Table of ionisation energy, electron affinity and band gap for films that contain tellurium

For 11 films that contain tellurium, the table gives the ionisation energy, electron affinity and band gap as calculated with PBE+D3(BJ) in GPAW. Before these calculations, the crystal structures had been relaxed with PBEsol.

```
crystal           crystal structure    film  ionisation energy (eV)  electron affinity (eV)  band gap (eV)
HgTe(10-10)                  P3_121  14.3 Å                   4.836                   4.488          0.348
Al2TeC(11-20)                   R3m  12.7 Å                   4.453                   4.020          0.433
NaSbTe2(11-20)                 R-3m  10.9 Å                   4.507                   3.954          0.553
Sb4Te5Se(010)                    Cm   8.5 Å                   4.615                   3.852          0.763
Cd2Hg3Te4Se(100)               Imm2   9.1 Å                   5.092                   4.160          0.932
In2Te5(100)                    I4/m  12.0 Å                   5.083                   4.150          0.932
GaAgTeSe(11-20)                P3m1   5.8 Å                   5.301                   4.293          1.008
BiSb3Te5Se(010)                  Cm   4.3 Å                   4.504                   3.257          1.247
CdTe(10-10)                wurtzite   7.9 Å                   5.259                   3.822          1.437
ZnCdTeSe(11-20)                P3m1   8.5 Å                   5.437                   3.817          1.619
LiInTe2(11-20)                 P3m1   4.5 Å                   5.779                   3.638          2.141
```

On the whole, the ionisation energy is higher where the band gap is larger. Compare BiSb3Te5Se(010) and HgTe(10-10): the band gap of BiSb3Te5Se(010) is larger (1.247 eV against 0.348 eV), but its ionisation energy is lower (4.504 eV against 4.836 eV). The largest band gap belongs to LiInTe2(11-20) at 2.141 eV, the smallest band gap to HgTe(10-10) at 0.348 eV.